**Computed density, mean nearest-neighbour distance and band gap across crystals of space group Ima2**

The table below lists density, mean nearest-neighbour distance and band gap for 9 crystals of space group Ima2. All values were calculated with r2SCAN in VASP.

```
crystal   density (g/cm³)  mean nearest-neighbour distance (Å)  band gap (eV)
SnSiO4               2.48                               1.7150            3.2
Mg2SeS               2.72                               2.4819            3.4
Al2AsP               3.07                               2.3942            1.6
GeSnSeS3             4.49                               2.4769            0.4
TiTaSi               9.07                               2.5798            0.0
ZrTaSi               9.47                               2.6697            0.0
FeGePb               9.83                               2.6996            0.0
TaNbSi              10.35                               2.6032            0.0
HfTaSi              12.53                               2.6508            0.0
```

- The mean nearest-neighbour distance ranges from 1.7150 Å for SnSiO4 to 2.6996 Å for FeGePb.
- Crystals with a larger mean nearest-neighbour distance tend to have a higher density as well.
- An exception appears for ZrTaSi and TaNbSi, where ZrTaSi has the larger mean nearest-neighbour distance (2.6697 Å against 2.6032 Å) but a lower density (9.47 g/cm³ against 10.35 g/cm³).
- Another counterexample comes from FeGePb and HfTaSi. Although FeGePb shows the larger mean nearest-neighbour distance of the two, at 2.6996 Å against 2.6508 Å, its density is lower, with 9.83 g/cm³ for FeGePb and 12.53 g/cm³ for HfTaSi.
- The mean nearest-neighbour distance shows no steady trend as one element moves down its group (TiTaSi 2.5798 Å, ZrTaSi 2.6697 Å, HfTaSi 2.6508 Å).